### Degree of spin polarisation near the Fermi level, density of states near the Fermi level and maximum atomic spin moment of crystals of space group Cmmm

The table below lists degree of spin polarisation near the Fermi level, density of states near the Fermi level and maximum atomic spin moment for 9 crystals of space group Cmmm, all calculated with WC in FLEUR. All structures were first relaxed with PBEsol.

| crystal | degree of spin polarisation (%) | DOS within 0.2 eV of the Fermi level (states/eV per atom) | max. spin moment of an atom (μB) |
|---|---|---|---|
| TaVO4 | 88.3 | 0.536 | 1.541 |
| FeCo | 60.0 | 0.892 | 2.570 |
| Mn3Zn2Au | 57.4 | 0.856 | 3.263 |
| MnCo2Pd5 | 55.3 | 0.941 | 3.550 |
| GdCoNi4 | 51.0 | 1.191 | 6.853 |
| Al3Fe5 | 35.5 | 0.931 | 1.978 |
| MnFe2Ni2Pt3 | 28.4 | 0.934 | 3.146 |
| MnPt5 | 23.1 | 1.052 | 3.671 |
| MnCo2Pt5 | 1.2 | 1.026 | 3.394 |

The maximum atomic spin moment and the density of states near the Fermi level mostly rise together in this table. Against the trend, Mn3Zn2Au combines a larger maximum atomic spin moment than Al3Fe5 (3.263 μB versus 1.978 μB) with a lower density of states near the Fermi level (0.856 states/eV per atom versus 0.931 states/eV per atom). In this set the density of states near the Fermi level is highest for GdCoNi4 (1.191 states/eV per atom) and lowest for TaVO4 (0.536 states/eV per atom).